Crystals that contain iridium: computed density, bulk modulus, longitudinal speed of sound and shear modulus

We look at 7 crystals that contain iridium in this table. The density, bulk modulus, longitudinal speed of sound and shear modulus were calculated with PET-OMat-S, using UPET 0.3.1.

| crystal | structure | density (g/cm³) | bulk modulus (GPa) | longitudinal speed of sound (km/s) | shear modulus (GPa) |
|---|---|---|---|---|---|
| TaAgIrMo | Pmm2 | 14.8 | 217.6 | 4.426 | 55 |
| NiCuIr | P3m1 | 13.7 | 212.0 | 4.979 | 96 |
| AlGaIrRu | P4mm | 11.7 | 210.7 | 5.451 | 104 |
| AlCuIr2 | P3m1 | 14.1 | 207.4 | 4.906 | 100 |
| NiIr2RuSi8 | Cm | 7.1 | 167.7 | 5.559 | 39 |
| Co6Ir | R-3 | 11.3 | 160.9 | 5.028 | 93 |
| Ir3TeSe5 | Cm | 9.7 | 90.2 | 3.931 | 45 |

The highest density belongs to TaAgIrMo (14.8 g/cm³). The lowest density belongs to NiIr2RuSi8 (7.1 g/cm³). In most cases a higher bulk modulus goes with a higher density. Take NiCuIr and AlCuIr2. The bulk modulus of NiCuIr is higher, 212.0 GPa against 207.4 GPa. But its density is lower, 13.7 g/cm³ against 14.1 g/cm³.